For 11 crystals of space group Pmn2_1 we ran PET-OMat-S calculations in UPET. The table shows the resulting bulk modulus and minimum optical phonon frequency. The mean atomic mass column is not computed by the method. It is fixed by the formula of each crystal.

| crystal | bulk modulus (GPa) | min. optical phonon at Γ (cm⁻¹) | mean atomic mass (u) |
|---|---|---|---|
| Al2PN | 110 | 101.03 | 24.7 |
| TiAl2Co | 127 | 121.58 | 40.2 |
| NiCuSi2 | 133 | 111.88 | 44.6 |
| NiMoSi2 | 190 | 125.40 | 52.7 |
| MgCuSe2 | 53 | 43.47 | 61.4 |
| ScTaB2 | 185 | 146.33 | 61.9 |
| HfTiB2 | 188 | 138.78 | 62.0 |
| TiCoGe2 | 133 | 75.05 | 63.0 |
| CoPtSi2 | 182 | 83.29 | 77.5 |
| CoCuSn2 | 94 | 65.19 | 90.0 |
| FeBiI | 66 | 66.03 | 130.6 |

Among these crystals, NiMoSi2 has the highest bulk modulus (190 GPa) and MgCuSe2 the lowest (53 GPa). Crystals with a higher minimum optical phonon frequency tend to have a higher bulk modulus as well, though not in every case. An example that breaks the pattern: TiAl2Co (minimum optical phonon frequency 121.58 cm⁻¹, bulk modulus 127 GPa) and CoPtSi2 (minimum optical phonon frequency 83.29 cm⁻¹, bulk modulus 182 GPa). Although the minimum optical phonon frequency of TiAl2Co is higher, its bulk modulus is lower. Another exception is Al2PN: it has a higher minimum optical phonon frequency than TiCoGe2 (101.03 cm⁻¹ versus 75.05 cm⁻¹), but its bulk modulus is lower (110 GPa versus 133 GPa). The mean bulk modulus is 93 GPa for the 3 crystals that contain copper and 148 GPa for all others.